## Aluminium vacancies in crystals that contain nitrogen: maximum gap near the Fermi level, defect formation energy and maximum atomic spin moment

Below you'll find 7 aluminium vacancies in crystals that contain nitrogen with their maximum gap near the Fermi level, defect formation energy and maximum atomic spin moment. These are calculated values. The method was r2SCAN, run in the unnamed plane-wave code.

| crystal | crystal structure | defect | max. gap near the Fermi level (eV) | defect formation energy (eV) | max. spin moment of an atom (μB) |
|---|---|---|---|---|---|
| ZnAl6SiN8 | Pm | Al vacancy (site 1 of 4), cell of 31 atoms | 2.8 | 9.2 | 0.57 |
| ScAl2GaN4 | Pm | Al vacancy (site 2 of 2), cell of 31 atoms | 2.4 | 9.1 | 0.58 |
| AlGa2N3 | Imm2 | Al vacancy, cell of 29 atoms | 1.6 | 9.4 | 0.50 |
| GaAlN2 | P3m1 | Al vacancy (site 1 of 3), cell of 47 atoms | 1.2 | 9.1 | 0.58 |
| Al4GaInN6 | Cm | Al vacancy (site 1 of 4), cell of 23 atoms | 1.1 | 9.6 | 0.53 |
| Ga3AlN4 | P3m1 | Al vacancy, cell of 31 atoms | 0.9 | 9.0 | 0.60 |
| Al3Ga2InN6 | Pm | Al vacancy (site 2 of 3), cell of 23 atoms | 0.6 | 8.8 | 0.60 |

The defect formation energy ranges from 8.8 eV for the Al vacancy in Al3Ga2InN6 to 9.6 eV for the Al vacancy in Al4GaInN6. Crystals with a larger maximum atomic spin moment mostly have a lower defect formation energy. It is a tendency, not a strict rule. Against this, the Al vacancy in Al4GaInN6 has a larger maximum atomic spin moment than the Al vacancy in AlGa2N3 (0.53 μB against 0.50 μB). Its defect formation energy, 9.6 eV, is higher than that of the Al vacancy in AlGa2N3, 9.4 eV.

Each defect is neutral. Its energy is for atoms exchanged with the pure elements.